Computed defect formation energy and maximum shift of a host atom of tellurium interstitials in crystals that contain tellurium

Below are defect formation energy and maximum shift of a host atom of 10 tellurium interstitials in crystals that contain tellurium, calculated with rVV10 using the unnamed plane-wave code.

| crystal | crystal structure | defect | defect formation energy (eV) | max. shift of a host atom (Å) |
|---|---|---|---|---|
| MnBi2Te2Se2 | Cm | Te interstitial, cell of 29 atoms | 1.782 | 3.4 |
| Mo4Te5S3 | Cm | Te interstitial, cell of 25 atoms | 2.884 | 2.0 |
| W2TeSe3 | P-3m1 | Te interstitial, cell of 37 atoms | 2.327 | 1.9 |
| Hf2TeSeS2 | P3m1 | Te interstitial, cell of 25 atoms | 2.865 | 1.4 |
| Cr2SiGeTe6 | R3 | Te interstitial, cell of 31 atoms | 1.933 | 1.2 |
| Ge8Te3Se3S2 | Pm | Te interstitial, cell of 33 atoms | 1.951 | 1.2 |
| Hf4TaTe4S6 | P-3m1 | Te interstitial, cell of 46 atoms | 2.830 | 0.6 |
| WMoTe3S | P3m1 | Te interstitial, cell of 25 atoms | 4.163 | 0.5 |
| NbMoTe4 | P-6m2 | Te interstitial, cell of 25 atoms | 2.758 | 0.4 |
| Sc2Ge2Te5 | P-3m1 | Te interstitial, cell of 37 atoms | 2.269 | 0.3 |

The maximum shift of a host atom is largest for the Te interstitial in MnBi2Te2Se2 and smallest for the Te interstitial in Sc2Ge2Te5, at 3.4 Å and 0.3 Å respectively. Across these crystals, knowing the maximum shift of a host atom says little about the defect formation energy. For the 4 entries that contain selenium, the mean maximum shift of a host atom comes to 2.0 Å, while the rest come to 0.8 Å.

Defect energies here are for neutral defects, with atoms exchanged with the pure elements.